Crystals that contain niobium: densities of states near the Fermi level

For 14 crystals that contain niobium, the densities of states near the Fermi level given below were calculated with WC, using FLEUR. Structural relaxation preceded these calculations and was performed with r2SCAN. Unlike the other columns, the mean atomic mass is obtained directly from the formula and not from the calculations.

| crystal | structure | DOS within 0.2 eV of the Fermi level (states/eV per atom) | mean atomic mass (u) |
|---|---|---|---|
| Ta2Nb3C2N3 | Amm2 | 0.495 | 71 |
| Nb2VCN2 | I4/mmm | 0.536 | 46 |
| Ti2TaNbSi4 | Pmm2 | 0.554 | 60 |
| TaNbRu6 | P4/mmm | 1.165 | 110 |
| NbAl6Mo | Cmmm | 0.399 | 44 |
| NbAl6W | P4/mmm | 0.452 | 55 |
| HfNbIr6 | Fm-3m | 0.539 | 178 |
| TiNb4Ru5 | P4/mmm | 1.043 | 92 |
| ZrNb3N4 | Pmm2 | 0.371 | 53 |
| Nb3Al2Mo3 | Pmm2 | 0.923 | 78 |
| Nb6CN2 | P-31m | 0.369 | 66 |
| Ta3NbRu4 | I4/mmm | 0.827 | 130 |
| Nb2Mo3 | C2/m | 0.552 | 95 |
| TiTaNb2C2 | P3m1 | 0.719 | 73 |

The highest and lowest values of the density of states near the Fermi level are those of TaNbRu6 (1.165 states/eV per atom) and Nb6CN2 (0.369 states/eV per atom). The table shows a tendency for the mean atomic mass to rise with the density of states near the Fermi level.

Although Nb3Al2Mo3 has a higher density of states near the Fermi level than HfNbIr6 (0.923 states/eV per atom and 0.539 states/eV per atom), its mean atomic mass of 78 u is lower than the 178 u of HfNbIr6. Although their density of states near the Fermi level is almost equal, 0.536 states/eV per atom for Nb2VCN2 and 0.539 states/eV per atom for HfNbIr6, the two differ clearly in mean atomic mass: 46 u against 178 u.